Crystals of space group F-43m compared by density, formation energy and mean nearest-neighbour distance

Below are the density, formation energy and mean nearest-neighbour distance of 15 crystals of space group F-43m. Each value was computed with PBEsol in VASP 6.6.1.

| crystal | density (g/cm³) | formation energy (eV/atom) | mean nearest-neighbour distance (Å) |
|---|---|---|---|
| BaSeO4 | 4.3 | -1.565 | 1.91 |
| CaSeO4 | 3.0 | -1.259 | 1.89 |
| Li5SbO | 2.5 | -0.921 | 2.11 |
| CsClO4 | 3.2 | -0.772 | 1.77 |
| Ta4GaSe8 | 8.6 | -0.769 | 2.49 |
| FeMo4S8 | 5.2 | -0.750 | 2.30 |
| LaScAl4 | 4.0 | -0.443 | 2.92 |
| ScHfCo4 | 9.9 | -0.394 | 2.52 |
| AlCuAgPt | 11.3 | -0.316 | 2.66 |
| LiNdMgHg | 6.7 | -0.225 | 3.12 |
| Cu8SeSO2 | 5.5 | -0.162 | 1.89 |
| TiNbRu4 | 10.1 | -0.078 | 2.65 |
| AlInBi2 | 6.7 | 0.094 | 2.80 |
| Ag2HgBi | 12.0 | 0.212 | 3.04 |
| Cu2AuBi | 12.7 | 0.293 | 2.83 |

The formation energy is highest for Cu2AuBi (0.293 eV/atom) and lowest for BaSeO4 (-1.565 eV/atom). Crystals with a higher formation energy tend to have a higher density. AlInBi2 and AlCuAgPt run against this tendency. Although the formation energy of AlInBi2 is higher, 0.094 eV/atom as against -0.316 eV/atom, its density (6.7 g/cm³) is lower than that of AlCuAgPt (11.3 g/cm³). Averaged over the 3 crystals that contain bismuth, the formation energy is 0.200 eV/atom, compared with -0.638 eV/atom for the rest. A calculated result does not establish that a crystal can be made, and some of the crystals considered here exist only on paper.